**Crystals of space group P4/mmm, with calculated maximum atomic spin moment and density of states near the Fermi level**

The data cover 7 crystals of space group P4/mmm. Their maximum atomic spin moment and density of states near the Fermi level were computed in GPAW at the PBE level.

```
crystal	max. spin moment of an atom (μB)	DOS within 0.2 eV of the Fermi level (states/eV per atom)
Ca2TiCrO6	1.78	0.3
Sr2TiCrO6	1.80	0.3
MnAlNi6	3.08	0.9
NbCrSiC	1.78	0.6
TiCrPb2O6	1.90	0.3
FeAg	2.83	0.9
Mg2TiCrO6	1.77	0.3
```

The largest maximum atomic spin moment in the table belongs to MnAlNi6, at 3.08 μB. The smallest belongs to Mg2TiCrO6, at 1.77 μB. The maximum atomic spin moment mostly rises with the density of states near the Fermi level. Crystals with a higher density of states near the Fermi level usually show a larger maximum atomic spin moment.

Against the trend, the maximum atomic spin moment of NbCrSiC is smaller than that of TiCrPb2O6, at 1.78 μB against 1.90 μB. This holds although the density of states near the Fermi level of NbCrSiC is higher, at 0.6 states/eV per atom against 0.3 states/eV per atom. For the 4 crystals that contain oxygen, the maximum atomic spin moment averages 1.81 μB. For all others it averages 2.56 μB.